In the table, 10 point defects in crystals that contain gallium appear with their defect formation energy and maximum gap near the Fermi level. Each value was calculated with PBE in VASP 6.6.1.

| crystal | crystal structure | defect | defect formation energy (eV) | max. gap near the Fermi level (eV) |
|---|---|---|---|---|
| ScAl2GaO6 | R3 | Ga-on-Al antisite (site 1 of 2), cell of 40 atoms | 3.1 | 4.0 |
| Al3GaO6 | Cm | Al vacancy (site 3 of 3), cell of 29 atoms | 12.2 | 3.7 |
| AlGaO3 | R32 | O vacancy (site 1 of 2), cell of 39 atoms | 6.0 | 2.3 |
| Ga2O3 | C2/m | O vacancy (site 2 of 3), cell of 29 atoms | 1.4 | 1.8 |
| Ga3InO6 | Cm | O vacancy (site 2 of 6), cell of 29 atoms | 4.0 | 1.7 |
| GaN | wurtzite | Ga interstitial, +0.75% biaxial strain in the (0001) plane, cell of 37 atoms | 9.4 | 1.0 |
| AlGa4InN6 | P3m1 | Ga interstitial, cell of 37 atoms | 5.4 | 0.8 |
| Al3Ga2In3N8 | P3m1 | Al-on-In antisite (site 1 of 3), cell of 48 atoms | −3.5 | 0.5 |
| Sc6GaIn2N9 | P-31m | N vacancy (site 2 of 3), cell of 35 atoms | 3.7 | 0.5 |
| Ga3InN4 | P6_3mc | In vacancy, cell of 31 atoms | 5.3 | 0.4 |

Sorting the crystals by maximum gap near the Fermi level left their defect formation energy values in no recognisable order. Of all entries, the Al vacancy in Al3GaO6 had the highest defect formation energy (12.2 eV) and the Al-on-In antisite in Al3Ga2In3N8 the lowest defect formation energy (−3.5 eV).

The defect energies were computed for neutral defects, with atoms exchanged with the pure elements.